**Crystals of three elements: density and mean nearest-neighbour distance**

For 10 crystals of three elements we calculated the density and mean nearest-neighbour distance with PBEsol in VASP, and the results are gathered in the table below. Note on the columns: the mean atomic mass follows from the formula alone and does not depend on the calculations.

```
crystal            density (g/cm³)  mean nearest-neighbour distance (Å)  mean atomic mass (u)
Zr3Au4Pb2 (P-62m)            13.63                                 2.83                163.99
Zr3Ti2N5 (Immm)               6.72                                 2.17                 43.94
Ta3Nb5P8 (P3m1)               8.38                                 2.52                 78.45
AlCoNi (I4mm)                 7.18                                 2.43                 48.20
LiSbTe2 (Pmma)                5.81                                 2.98                 95.97
ZnCdO2 (Pmn2_1)               6.32                                 2.02                 52.45
Mo6SbTe8 (R-3)                7.93                                 2.72                114.55
Zr2BC2 (I4/mmm)               6.14                                 1.81                 43.46
Co5AuSn2 (Amm2)              11.36                                 2.53                 91.13
Cu2AgSn2 (C2/m)               8.89                                 2.64                 94.48
```

LiSbTe2 shows the largest mean nearest-neighbour distance in this set, 2.98 Å, and Zr2BC2 the smallest, 1.81 Å. On the whole, the mean atomic mass follows the mean nearest-neighbour distance: where the mean nearest-neighbour distance is larger, the mean atomic mass tends to be higher too. One exception to this is Zr3Ti2N5, which has a larger mean nearest-neighbour distance than ZnCdO2 (2.17 Å against 2.02 Å), yet its mean atomic mass of 43.94 u is lower than the 52.45 u of ZnCdO2.